## The minimum direct gaps of crystals that contain barium

The table below lists the minimum direct gaps of 15 crystals that contain barium, which I calculated with GLLB-SC in GPAW. Before these calculations, the structures had been relaxed with another method, namely PBEsol. The column with the mean atomic mass needs no calculation, since the formula already fixes it.

| crystal | minimum direct gap (eV) | mean atomic mass (u) |
|---|---|---|
| BaSnC2S2N2Cl2 (Pm) | 4.3 | 44.31 |
| BaCd2As2 (P-3m1) | 0.9 | 102.40 |
| BaCO3 (R-3c) | 8.3 | 39.47 |
| BaSr2S3 (P-3m1) | 4.8 | 68.12 |
| BaSrTi2O6 (P4/mmm) | 4.0 | 41.67 |
| BaZrCl2O2 (P4mm) | 4.5 | 55.24 |
| BaTlSiH (P3m1) | 0.2 | 92.70 |
| BaGaGeH (P3m1) | 0.7 | 70.17 |
| BaSrPI (R3m) | 3.2 | 95.71 |
| Ba2CaWO6 (I4/m) | 5.3 | 59.46 |
| BaCa2As2 (P-3m1) | 3.1 | 73.47 |
| Ba2CaAs2 (Cmc2_1) | 2.1 | 92.92 |
| BaSrIN (R3m) | 3.5 | 91.46 |
| Ba2CaWO6 (Fm-3m) | 5.2 | 59.46 |
| BaSrZr2O6 (P4/mmm) | 6.4 | 50.34 |

Of the crystals in the table, BaCO3 has the largest minimum direct gap (8.3 eV) and BaTlSiH the smallest (0.2 eV). As a rough rule, the larger the minimum direct gap, the lower the mean atomic mass, with some exceptions.

Not every pair fits. For Ba2CaWO6 (I4/m) and BaSrTi2O6 the minimum direct gap is 5.3 eV and 4.0 eV, the mean atomic mass 59.46 u and 41.67 u, so Ba2CaWO6 (I4/m) has the higher mean atomic mass in spite of its larger minimum direct gap. Splitting the table into the 6 crystals that contain oxygen and the rest, I find mean values of minimum direct gap of 5.6 eV and 2.5 eV.